Crystals that contain copper: volume per atom and density

We calculated the volume per atom and density of 17 crystals that contain copper. The method was PBEsol, and the program was VASP. The mean atomic mass is not a calculated result. It follows directly from the chemical formula.

```
crystal              volume per atom (Å³)  mean atomic mass (u)  density (g/cm³)
Cs2CuBiCl6 (P4/mmm)                 28.97                    75            4.306
Rb2CuCl4 (Cmce)                     27.20                    54            3.281
MgCuSe2 (R3m)                       22.82                    61            4.471
CoCu2PbSe4 (I-42m)                  22.39                    89            6.573
CuPd3Sn4 (P-3m1)                    19.32                   107            9.216
LaCuO2 (P6_3/mmc)                   17.69                    59            5.502
TlCu3O2 (R-3m)                      16.41                    71            7.202
Li2CuCl3 (P-3m1)                    16.10                    31            3.159
NiCuAgSn (F-43m)                    14.82                    87            9.771
Ta7Cu6 (R-3m)                       14.68                   127           14.342
MnInCu2 (Heusler)                   14.13                    74            8.718
InCu9Sn2 (P2)                       13.91                    77            9.196
AlCu9Pt2 (P4/mmm)                   12.23                    82           11.187
AlCu4 (R-3m)                        12.11                    56            7.709
Cu3Ru (P-6m2)                       12.09                    73           10.015
Al7Co4CuRh2 (Amm2)                  12.08                    50            6.812
VCu2 (Immm)                         11.84                    59            8.323
```

The mean atomic mass generally increases with the density. This holds for most, though not necessarily all, of the crystals. An example against the trend is AlCu4. Its density of 7.709 g/cm³ exceeds the 4.306 g/cm³ of Cs2CuBiCl6. Its mean atomic mass of 56 u is nonetheless lower than that of Cs2CuBiCl6, which is 75 u. Despite heavier atoms, Cs2CuBiCl6 is less dense than AlCu4. The larger volume per atom of Cs2CuBiCl6 is the cause. It amounts to 28.97 Å³, against 12.11 Å³ for AlCu4, and density is mean atomic mass over volume per atom.